## Mean nearest-neighbour distance and work function in a set of films with (111) faces that contain tin

Here are mean nearest-neighbour distance and work function for 12 films with (111) faces that contain tin. Every value was calculated with PBE, using GPAW.

| crystal | crystal structure | film | mean nearest-neighbour distance (Å) | work function (eV) |
|---|---|---|---|---|
| La2CeSn9(111) | – | 8 Å, La at the surface | 3.30 | 3.8 |
| CeSn3(111) | – | 8 Å, Ce at the surface | 3.28 | 3.9 |
| CeY2Sn9(111) | – | 8 Å, Y at the surface | 3.25 | 4.0 |
| AuSnBi(111) | – | 8 Å, Sn at the surface | 3.03 | 4.0 |
| Mg4In2Sn3(111) | – | 12 Å, In at the surface | 2.97 | 4.0 |
| AgSn2(111) | fluorite | 15.7 Å | 2.91 | 4.1 |
| Mg4Hg2Sn3(111) | – | 12 Å, Hg at the surface | 2.88 | 4.1 |
| Pd3Sn(111) | Cu3Au type | 9.3 Å | 2.82 | 4.7 |
| PtSn2(111) | fluorite | 3.8 Å | 2.81 | 4.1 |
| Sn3Br(111) | – | 12 Å, H-capped, Br at the surface | 2.69 | 5.8 |
| Sn3Cl(111) | – | 12 Å, H-capped, Cl at the surface | 2.61 | 6.2 |
| Sn3F(111) | – | 12 Å, H-capped, F at the surface | 2.40 | 7.0 |

In general, a larger mean nearest-neighbour distance goes with a smaller work function in this table. Compare Pd3Sn(111) with PtSn2(111): Pd3Sn(111) has the larger mean nearest-neighbour distance, 2.82 Å against 2.81 Å, while its work function of 4.7 eV is larger than the 4.1 eV of PtSn2(111). For Sn3F(111) the mean nearest-neighbour distance is 2.40 Å, the smallest in the set, whereas La2CeSn9(111) reaches 3.30 Å, the largest.